The table below lists the bulk modulus, Poisson's ratio and shear modulus of 16 crystals that contain tin. All values were calculated with PET-OMat-S in UPET.

```
crystal                  bulk modulus (GPa)  Poisson's ratio  shear modulus (GPa)
SiGe2SnS8 (C2)                           17             0.19                   13
SiGeSn2 (P-4m2)                          48             0.23                   31
TiSnO4 (P-42_1m)                        185             0.30                   87
CoSnO3 (R3c)                            166             0.31                   73
Ag2WSnO6 (R-3)                          162             0.31                   70
Ni3Sn2Bi2 (Cm)                           85             0.33                   33
InPdSn (P3m1)                            64             0.34                   22
ZrCo2SnH6 (Amm2)                         90             0.35                   30
Zn3Pt3Sn2 (Pm)                           91             0.36                   27
CdSnPbCl6 (P312)                         33             0.37                   10
CuAgPdSn (P2_1)                         106             0.38                   28
SrCdSn2P4 (I-4)                          42             0.38                   11
Ni8Cu2Ag2SnSb3 (I4/mmm)                 135             0.39                   32
Ni8Cu2Ag2Sn3Sb (I4/mmm)                 140             0.39                   32
AgAuPdSn (Pm)                            97             0.41                   19
InPd2Sn (P4/mmm)                        100             0.41                   18
```

The highest shear modulus is found for TiSnO4 and the lowest for CdSnPbCl6, with values of 87 GPa and 10 GPa. As a rough trend, the shear modulus is higher for crystals whose bulk modulus is higher. InPd2Sn and SiGeSn2 go against this tendency. InPd2Sn has the higher bulk modulus of the two (100 GPa against 48 GPa), but its shear modulus (18 GPa) is lower than that of SiGeSn2 (31 GPa). Another case that does not fit is the comparison of CuAgPdSn with Ni3Sn2Bi2. Here CuAgPdSn reaches a higher bulk modulus of 106 GPa, compared with 85 GPa for Ni3Sn2Bi2, and yet its shear modulus of 28 GPa is lower than the 33 GPa of Ni3Sn2Bi2. Taking only the 3 crystals that contain oxygen, the mean shear modulus comes out as 77 GPa, compared with 24 GPa for the remaining ones.

Calculations like these do not show whether all of these crystals can actually be made, and some of them exist only on paper.